## Computed maximum zone-centre phonon frequency without LO shift, shear modulus and elastic constant C12 across crystals that contain tellurium

I run SevenNet-0 calculations in SevenNet for 8 crystals that contain tellurium, and the table shows the resulting maximum zone-centre phonon frequency without LO shift, shear modulus and elastic constant C12. Keep in mind that calculations like these say nothing about whether each crystal can be made. Some exist only on paper.

| crystal | max. phonon at Γ, no LO shift (cm⁻¹) | shear modulus (GPa) | C12 (GPa) |
|---|---|---|---|
| Be4Te3O (P-43m) | 686 | 21.48 | 53 |
| Sr2CuTeO6 (Fm-3m) | 650 | 34.96 | 100 |
| Ag2HgSiTe4 (I-42m) | 314 | 8.26 | 33 |
| Ti4TeSe3 (P-6m2) | 254 | 44.65 | 46 |
| Na2Li2TeSe (R3m) | 248 | 8.69 | 17 |
| Cd6Te3SeS2 (P31m) | 231 | 9.73 | 32 |
| YAgTeO (R3m) | 217 | 7.14 | 37 |
| MnCuTe2 (R-3m) | 170 | 24.56 | 44 |

Of all the crystals here, Sr2CuTeO6 comes out with the highest elastic constant C12 (100 GPa), while Na2Li2TeSe has the lowest (17 GPa). As a rule, though not a strict one, a crystal with a higher elastic constant C12 also has a higher shear modulus.

YAgTeO and Na2Li2TeSe go against this: YAgTeO has the higher elastic constant C12 (37 GPa against 17 GPa), yet its shear modulus is lower, 7.14 GPa against 8.69 GPa. The crystals that contain oxygen (3 of them) have a mean elastic constant C12 of 63 GPa, the others one of 34 GPa.